For 10 crystals that contain tantalum I calculated the shear modulus, density and Poisson's ratio with PET-OMAD-S, using UPET, and collected the results below. No calculation is behind the mean atomic mass. It is read off the formula.

| crystal | shear modulus (GPa) | mean atomic mass (u) | density (g/cm³) | Poisson's ratio |
|---|---|---|---|---|
| ZrTiTaSi6 (P2) | 98.6 | 54.3 | 6.10 | 0.2229 |
| TaV2MoC4 (C2/m) | 159.3 | 53.4 | 9.14 | 0.2704 |
| TaNbSb2 (Imm2) | 65.6 | 129.3 | 10.37 | 0.2975 |
| TaMo (P4/nmm) | 69.0 | 138.4 | 14.02 | 0.3558 |
| TaSi2 (P6/mmm) | 45.5 | 79.0 | 9.06 | 0.3780 |
| TaCuW2 (F-43m) | 36.4 | 153.0 | 16.64 | 0.4249 |
| Ta4As3P (C2) | 94.9 | 122.4 | 12.20 | 0.2818 |
| TaNbCN (R-3m) | 152.2 | 75.0 | 11.53 | 0.2788 |
| TiTaNbCN2 (Pm) | 136.0 | 60.3 | 9.02 | 0.2725 |
| TiTa2WSi4 (Pmm2) | 54.0 | 88.2 | 9.75 | 0.3657 |

Poisson's ratio and shear modulus tend to move in opposite directions here. The crystals with a higher Poisson's ratio mostly show a lower shear modulus. This does not hold for TaNbCN and ZrTiTaSi6, though: the Poisson's ratio of TaNbCN is higher (0.2788 compared with 0.2229), yet its shear modulus is higher than that of ZrTiTaSi6 (152.2 GPa compared with 98.6 GPa).